**Table of elastic constant C44, Poisson's ratio and density for crystals that contain lanthanum**

Below are elastic constant C44, Poisson's ratio and density for 14 crystals that contain lanthanum. They come from calculations with PET-OMat-S, carried out in UPET.

```
crystal        structure  C44 (GPa)  Poisson's ratio  density (g/cm³)
LaBi3         Cu3Au type      24.06             0.31           10.044
LaPtSb      half-Heusler      22.94             0.34            9.370
LaMg2Pd9            R-3m      16.67             0.39            8.781
LaNiSb      half-Heusler      24.52             0.30            7.317
La2Zn6Sn3          P-62m      30.97             0.29            6.902
LaCd           CsCl type      29.25             0.39            6.836
LaZn2SnAs         P4/nmm       9.96             0.44            6.780
LaFe3Si2          P6/mmm      86.17             0.29            6.777
LaCd2Ge2           P-3m1      10.53             0.35            6.657
LaMnRuSi2          I-4m2      85.55             0.25            6.611
NaLaNi4Si2         P-6m2      14.58             0.30            5.398
La2TeS2            P-3m1      28.95             0.32            5.104
LaB6               Pm-3m      81.57             0.21            4.717
NaLaSn2S6         P4/mmm      14.62             0.36            3.887
```

Crystals with a higher Poisson's ratio tend to have a lower elastic constant C44, though not in every case. LaCd and NaLaNi4Si2 go against this tendency. LaCd has the higher Poisson's ratio (0.39 against 0.30), yet its elastic constant C44 is higher (29.25 GPa against 14.58 GPa).

It should be kept in mind that calculations like these do not show which of the crystals can be made. Some have so far been described only on paper.